Here we collect 6 crystals of space group I4/mmm. For each, the minimum optical phonon frequency, volume per atom, maximum zone-centre phonon frequency without LO shift and band gap were calculated with PBE, using Quantum ESPRESSO.

```
crystal  min. optical phonon at Γ (cm⁻¹)  volume per atom (Å³)  max. phonon at Γ, no LO shift (cm⁻¹)  band gap (eV)
WSi2                                 253                 13.65                                 435.5           0.00
Al2Os                                243                 14.08                                 454.5           0.31
FeNi2                                174                 11.16                                 280.8           0.00
Ca2ZnN2                              155                 16.24                                 658.0           0.76
HfPd2                                129                 17.18                                 185.7           0.00
MgC2                                 124                 12.50                                1906.0           1.76
```

There is a general tendency for the band gap to be larger in crystals whose maximum zone-centre phonon frequency without LO shift is higher.